## Table of crystals of space group P-6m2 with volume per atom, density of states near the Fermi level and density

The following table holds volume per atom, density of states near the Fermi level and density of 9 crystals of space group P-6m2, as computed with r2SCAN in GPAW 26.7.0. We take the mean atomic mass from the formula, not from the calculations.

| crystal | volume per atom (Å³) | mean atomic mass (u) | DOS within 0.2 eV of the Fermi level (states/eV per atom) | density (g/cm³) |
|---|---|---|---|---|
| Ni4PtGe | 12.067 | 83.75 | 1.19 | 11.5 |
| InBC | 12.238 | 45.88 | 0.22 | 6.2 |
| Cd4Sb2Se | 33.742 | 110.30 | 0.13 | 5.4 |
| Sc2AlP3 | 18.335 | 34.97 | 0.16 | 3.2 |
| HfTaC2 | 13.812 | 95.87 | 0.26 | 11.5 |
| Cr3W2N5 | 9.004 | 59.37 | 0.80 | 10.9 |
| TaVCo6 | 11.206 | 73.19 | 0.78 | 10.8 |
| AlInSn4N2 | 20.333 | 80.58 | 0.32 | 6.6 |
| Co4AsC2Cl | 10.815 | 46.27 | 0.39 | 7.1 |

We see a general tendency for a higher density to go with a higher density of states near the Fermi level. Compare HfTaC2 with TaVCo6: the density of HfTaC2 is higher (11.5 g/cm³ against 10.8 g/cm³), and still its density of states near the Fermi level is lower, at 0.26 states/eV per atom against 0.78 states/eV per atom. For the density of states near the Fermi level, Ni4PtGe leads the table with 1.19 states/eV per atom, and Cd4Sb2Se comes last with 0.13 states/eV per atom.